Crystals that contain gallium: density, band gap and volume per atom

The table lists density, band gap and volume per atom for 11 crystals that contain gallium, calculated at the r2SCAN level with VASP 6.6.1. Mean atomic masses are taken from the formulas rather than computed.

```
crystal       structure  density (g/cm³)  band gap (eV)  mean atomic mass (u)  volume per atom (Å³)
Y2ScGaO6             R3            5.131            4.9                 38.85                 12.57
Sc2GaN3        P6_3/mmc            4.393            1.9                 33.61                 12.70
Ga4As2BrCl           Pm            4.103            1.1                 68.01                 27.53
Al4GaSb2AsP2         C2            3.821            1.1                 55.80                 24.25
Al2GaSb3             Cc            4.615            1.0                 81.49                 29.32
Ti5Ga4         P6_3/mcm            6.010            0.0                 57.58                 15.91
GaIn3Sb4           Amm2            5.560            0.0                112.65                 33.64
Ga6AsN5              Cm            5.997            0.0                 46.94                 13.00
AlGa3Sb2N2           Cm            5.638            0.0                 63.46                 18.69
Ta6GaPt            Pm-3           16.235            0.0                168.81                 17.27
La3GaIn2Pt3        Amm2           10.313            0.0                144.59                 23.28
```

Crystals with a higher mean atomic mass mostly have a larger volume per atom as well. The trend does not hold for Ta6GaPt and Ga4As2BrCl: with a higher mean atomic mass (168.81 u against 68.01 u), Ta6GaPt has a smaller volume per atom (17.27 Å³ against 27.53 Å³). GaIn3Sb4 has the largest volume per atom (33.64 Å³), Y2ScGaO6 the smallest (12.57 Å³). A mean volume per atom of 26.48 Å³ holds for the 4 crystals that contain antimony, compared with 17.47 Å³ for the others.